For 8 crystals that contain rubidium, we calculated the minimum direct gaps with LDA, using GPAW 26.7.0. The results are collected in the table that follows. Before these calculations, each structure was relaxed with another method, PBEsol. One column is different in kind: the mean atomic mass is simply worked out from the formula of each crystal.

\begin{tabular}{lrr}
\hline
crystal & minimum direct gap (eV) & mean atomic mass (u) \\
\hline
RbInSe2 (R-3m) & 1.09 & 89.56 \\
CsRbIn2BrCl5 (Imm2) & 1.66 & 70.52 \\
RbScO2 (R-3m) & 3.55 & 40.61 \\
CsRbMg2F6 (P4/mmm) & 6.91 & 38.10 \\
Rb2Ge2Br3Cl3 (P-4m2) & 0.38 & 66.23 \\
Rb2SeBr6 (Fm-3m) & 1.87 & 81.04 \\
Rb2LiRhF6 (P-3m1) & 2.15 & 39.48 \\
RbLaSn2O6 (I-42m) & 1.46 & 55.78 \\
\hline
\end{tabular}

The largest minimum direct gap belongs to CsRbMg2F6 (6.91 eV), while Rb2Ge2Br3Cl3 has the smallest (0.38 eV). There is a general tendency in the table for a higher mean atomic mass to go along with a smaller minimum direct gap. The tendency does not hold everywhere. Compared with Rb2Ge2Br3Cl3, Rb2SeBr6 has a higher mean atomic mass (81.04 u against 66.23 u) but a larger minimum direct gap (1.87 eV against 0.38 eV). Of the crystals in the table, 3 contain bromine. Their mean minimum direct gap is 1.30 eV, against 3.03 eV for the others.